### Screening of crystals of four elements: volume per atom, band gap on the k-point mesh and maximum atomic spin moment

Calculations with PBE+U in VASP provided the volume per atom, band gap on the k-point mesh and maximum atomic spin moment of 12 crystals of four elements, which are presented in the following table. Zero stands for any gap under 0.1 eV. The column for mean atomic mass is derived from the chemical formulae rather than from the calculations.

```
crystal,structure,volume per atom (Å³),gap on the k-point mesh (eV),mean atomic mass (u),max. spin moment of an atom (μB)
RbK2FeF5,P4/mbm,19.0,4.0,34.94,3.76
Sr4Fe6SeO16,Fmm2,17.5,2.8,37.80,4.21
CsLiMnO3,Cmcm,16.8,1.2,40.46,2.96
MnTl3CoO8,P2_1/m,16.8,0.0,65.77,0.04
CsRb2Ni2F7,I4/mmm,16.4,5.4,46.18,1.83
Rb2VGe3O9,P6_3/m,15.3,1.7,38.92,1.00
Gd3Mn4Co7B4,Cmmm,12.5,0.0,63.74,7.04
Lu3V2Sb3O14,C2,12.3,0.0,55.28,2.73
CdFe4NiO8,R3m,11.6,2.0,37.32,4.28
CoPt2IrO6,Cmmm,11.5,0.0,73.73,2.74
Mg2VFe3O8,C2/m,11.1,1.4,28.22,4.30
CaFeB3O7,Cmme,9.1,2.6,20.03,4.30
```

Averaged over the 3 crystals that contain rubidium, the band gap on the k-point mesh is 3.7 eV. The remaining crystals average 1.1 eV. In the majority of cases, the crystals of higher mean atomic mass are those of smaller band gap on the k-point mesh. CsRb2Ni2F7 and Mg2VFe3O8 go against this tendency. CsRb2Ni2F7 has the higher mean atomic mass of the two (46.18 u against 28.22 u). Yet its band gap on the k-point mesh is larger: 5.4 eV against 1.4 eV.